**Crystals that contain iron, maximum atomic spin moment and maximum atomic orbital moment from calculation**

Table contents: maximum atomic spin moment and maximum atomic orbital moment of 16 crystals that contain iron, from r2SCAN+SOC calculations performed with VASP 6.6.1. Structural relaxation was performed with r2SCAN before the property calculations. Mean atomic mass is determined by the formula and was not computed.

| crystal | max. spin moment of an atom (μB) | max. orbital moment of an atom (μB) | mean atomic mass (u) |
|---|---|---|---|
| Fe3As (P6_3/mmc) | 2.742 | 0.06 | 60.61 |
| FeCo (CsCl type) | 3.039 | 0.06 | 57.39 |
| FeS (rock salt) | 3.615 | 0.08 | 43.95 |
| FeSn (P6/mmm) | 2.581 | 0.06 | 87.28 |
| FeSb (P6/mmm) | 2.732 | 0.07 | 88.80 |
| FeO (rock salt) | 3.675 | 0.06 | 35.92 |
| Fe3Pt (Cu3Au type) | 3.053 | 0.09 | 90.65 |
| Tl3Fe (P4_2/mnm) | 2.915 | 0.11 | 167.25 |
| TaFePb2O6 (Pmm2) | 4.122 | 0.01 | 74.72 |
| InFeCo2 (Heusler) | 3.019 | 0.05 | 72.13 |
| Sr2LuFeO6 (Fm-3m) | 2.567 | 0.01 | 50.20 |
| FeSe (rock salt) | 3.567 | 0.11 | 67.41 |
| MnAlFe2 (Heusler) | 2.737 | 0.06 | 48.40 |
| GaFeCo2 (Heusler) | 2.916 | 0.04 | 60.86 |
| ZnFeCo2 (Heusler) | 2.841 | 0.07 | 59.77 |
| Fe3As (Cu3Au type) | 2.875 | 0.05 | 60.61 |

No correlation between maximum atomic spin moment and maximum atomic orbital moment can be identified from these values. The largest maximum atomic spin moment is found for TaFePb2O6, the smallest maximum atomic spin moment for Sr2LuFeO6. For FeO 3.675 μB, FeS 3.615 μB, FeSe 3.567 μB, where a single element is replaced by its heavier homologue, the maximum atomic spin moment falls at every step.